## Crystals that contain nitrogen: band gaps

For 6 crystals that contain nitrogen, the band gaps were computed at the WC level in SIESTA 5.4.2 and are listed here. All calculations started from structures that had been relaxed with rVV10. The mean atomic mass was not a result of the calculations. It follows from the formula.

```
crystal    structure  band gap (eV)  mean atomic mass (u)
GaB3As2N2       Pmm2           0.23                 35.00
GaB3Sb2N2       Pmm2           0.00                 46.71
AlN         P6_3/mmc           1.79                 20.49
GaB3P2N2        Pmm2           0.50                 24.01
GaN         P6_3/mmc           1.16                 41.87
BN          P6_3/mmc           3.51                 12.41
```

Of the crystals in the table, BN had the largest band gap (3.51 eV) and GaB3Sb2N2 the smallest band gap (0.00 eV). As a tendency, a higher mean atomic mass went with a smaller band gap in this table.

GaN and GaB3As2N2 went against the tendency. The mean atomic mass was higher for GaN (41.87 u) than for GaB3As2N2 (35.00 u), while the band gap of GaN (1.16 eV) was larger than that of GaB3As2N2 (0.23 eV). Along GaB3P2N2 0.50 eV, GaB3As2N2 0.23 eV, GaB3Sb2N2 0.00 eV, with one element stepping down its group, each step lowered the band gap. Some of these crystals exist only on paper, and calculations of this kind do not tell whether they can be made.